Here we give the densities for 7 crystals that contain silver. These are calculated values, obtained with PBEsol+D3(BJ) in the unnamed code. Keep in mind that the mean atomic mass is taken from the formula and is not an output of the calculations.

```
crystal     structure  density (g/cm³)  mean atomic mass (u)
AlAgS2          I-42d             4.11                    50
AlGaAg2S4         I-4             4.53                    55
AgGaS2          I-42d             4.93                    60
ScAgO2           R-3m             5.81                    46
ScAl2Ag3O6       C2/m             6.25                    43
AlAgO2       P6_3/mmc             6.46                    42
AlAgO2           R-3m             6.46                    42
```

Mean density: 4.52 g/cm³ for the 3 crystals that contain sulfur, 6.25 g/cm³ for all others. Crystals with a higher density tend to have a lower mean atomic mass, though not without exceptions. The trend has exceptions. AgGaS2 has a higher density than AlAgS2 (4.93 g/cm³ against 4.11 g/cm³), yet its mean atomic mass, 60 u, is higher than that of AlAgS2, 50 u.